For each of 6 films that contain ruthenium, the table gives the electron affinity, surface energy, ionisation energy and mean nearest-neighbour distance, computed with PBEsol using the unnamed code.

```
crystal	crystal structure	film	electron affinity (eV)	surface energy (J/m²)	ionisation energy (eV)	mean nearest-neighbour distance (Å)
RuP4(001)	P-1	11.6 Å	4.80	1.7	5.0	2.21
RuAs2(010)	Pnnm	12.3 Å	4.79	1.6	5.1	2.40
RuWO4(100)	P-42_1m	9.5 Å	5.58	1.5	5.6	1.89
RuS2(001)	Pa-3	8.4 Å	4.24	1.4	5.0	2.21
RuTeSe(010)	Pmn2_1	18.5 Å	4.61	1.2	4.6	2.48
CaRu2O6(11-20)	P-31m	10.4 Å	5.05	1.0	5.3	1.91
```

RuTeSe(010) has the largest mean nearest-neighbour distance in the table, 2.48 Å, and RuWO4(100) the smallest mean nearest-neighbour distance, 1.89 Å. On the whole, crystals with a larger mean nearest-neighbour distance have a lower ionisation energy, though the rule is not strict. The trend is not without exceptions. The mean nearest-neighbour distance of RuAs2(010) is larger than that of RuP4(001), 2.40 Å compared with 2.21 Å, but the ionisation energy of RuAs2(010) is higher: 5.1 eV against 5.0 eV.